### Calculated density of states near the Fermi level and work function of films with (010) faces

This section reports the density of states near the Fermi level and work function of 12 films with (010) faces. The values were computed at the PBE level using VASP.

| crystal | crystal structure | film | DOS within 0.2 eV of the Fermi level (states/eV per atom) | work function (eV) |
|---|---|---|---|---|
| Ni3RuN(010) | C2/m | 5.9 Å | 1.29 | 4.84 |
| CoAuSi2(010) | Pmn2_1 | 16.4 Å | 0.38 | 4.82 |
| FeCo(010) | Cmmm | 4.0 Å | 0.86 | 4.76 |
| TiTaW2(010) | Cmm2 | 6.9 Å | 1.33 | 4.71 |
| HfVSi4(010) | Amm2 | 8.9 Å | 0.51 | 4.45 |
| Al2NiAg(010) | C2/m | 7.1 Å | 0.66 | 4.41 |
| HfTiRe2(010) | – | 9 Å, Hf at the surface | 1.07 | 4.41 |
| Co2CuAuSi4(010) | – | 12 Å, Au at the surface | 0.52 | 4.27 |
| YCoC2(010) | Amm2 | 11.3 Å | 0.40 | 4.14 |
| CsYAg8(010) | C2/m | 7.1 Å | 0.43 | 3.67 |
| V2C(010) | Pbcn | 5.7 Å | 1.06 | 3.52 |
| BaSb2(010) | C2/m | 10.3 Å | 0.63 | 3.35 |

There is no discernible relation between the density of states near the Fermi level and the work function in these data.